Calculated electron affinity, ionisation energy and minimum direct gap for films that contain lead

For 9 films that contain lead, the electron affinity, ionisation energy and minimum direct gap given here were computed at the LDA level using SIESTA. Before these calculations, all structures were relaxed with PBE.

| crystal | crystal structure | film | electron affinity (eV) | ionisation energy (eV) | minimum direct gap (eV) |
|---|---|---|---|---|---|
| Sr3Ge2PbCl12(11-20) | – | 8 Å, Ge at the surface | 3.42 | 6.44 | 3.0 |
| SrPbCl4(11-20) | – | 8 Å, Pb at the surface | 3.07 | 6.31 | 3.3 |
| Sr3Ca2PbCl12(11-20) | – | 8 Å, Ca at the surface | 2.41 | 6.10 | 3.7 |
| ZrTiPb2O6(010) | Amm2 | 8.0 Å | 2.83 | 5.29 | 2.6 |
| HfAl2PbO6(11-20) | P-3m1 | 7.0 Å | 3.19 | 4.97 | 1.8 |
| GePb3C2(11-20) | P3m1 | 4.0 Å | 4.33 | 4.77 | 0.6 |
| SnPbTeSe(11-20) | R3m | 6.7 Å | 4.18 | 4.69 | 0.8 |
| SnPbSeS(11-20) | R3m | 6.4 Å | 4.11 | 4.60 | 0.9 |
| Pb6Te2SeS3(110) | P2/m | 3.8 Å | 4.00 | 4.28 | 0.3 |

Among the crystals listed, Sr3Ge2PbCl12(11-20) has the highest ionisation energy, at 6.44 eV, while Pb6Te2SeS3(110) has the lowest, at 4.28 eV. Taken as a whole, the entries with a larger minimum direct gap also show a higher ionisation energy in most cases. The trend does not hold for Sr3Ca2PbCl12(11-20) and Sr3Ge2PbCl12(11-20). Although the minimum direct gap of Sr3Ca2PbCl12(11-20) is larger (3.7 eV compared with 3.0 eV), its ionisation energy of 6.10 eV is lower than the 6.44 eV of Sr3Ge2PbCl12(11-20). Another exception concerns SnPbSeS(11-20) and GePb3C2(11-20). Although the minimum direct gap of SnPbSeS(11-20) (0.9 eV) is larger than that of GePb3C2(11-20) (0.6 eV), the ionisation energy of SnPbSeS(11-20) (4.60 eV) is lower than that of GePb3C2(11-20) (4.77 eV). For the 3 entries that contain chlorine, the ionisation energy averages 6.28 eV. The corresponding mean for the other entries is 4.77 eV.